The table below lists surface energy and mean nearest-neighbour distance for 8 films with (110) faces that contain chlorine. All values were calculated with PET-MAD-S 1.6 in UPET 0.3.1.

\begin{tabular}{lrrrr}
\hline
crystal & crystal structure & film & surface energy (J/m²) & mean nearest-neighbour distance (Å) \\
\hline
NaCl(110) & rock salt & 15.8 Å & 0.391 & 2.75 \\
AgCl(110) & rock salt & 11.9 Å & 0.389 & 2.68 \\
CsCl(110) & rock salt & 12.2 Å & 0.231 & 3.40 \\
TlCl(110) & rock salt & 11.2 Å & 0.208 & 3.10 \\
Rb2BrCl(110) & P4/mmm & 8.7 Å & 0.204 & 3.41 \\
Cs2SnCl6(110) & Fm-3m & 7.3 Å & 0.122 & 2.69 \\
CsTlICl(110) & P4mm & 14.1 Å & 0.097 & 3.16 \\
CuCl(110) & zinc blende & 7.7 Å & 0.057 & 2.21 \\
\hline
\end{tabular}

Knowing the surface energy of a crystal here tells you little about its mean nearest-neighbour distance. The surface energy ranges from 0.057 J/m² for CuCl(110) to 0.391 J/m² for NaCl(110).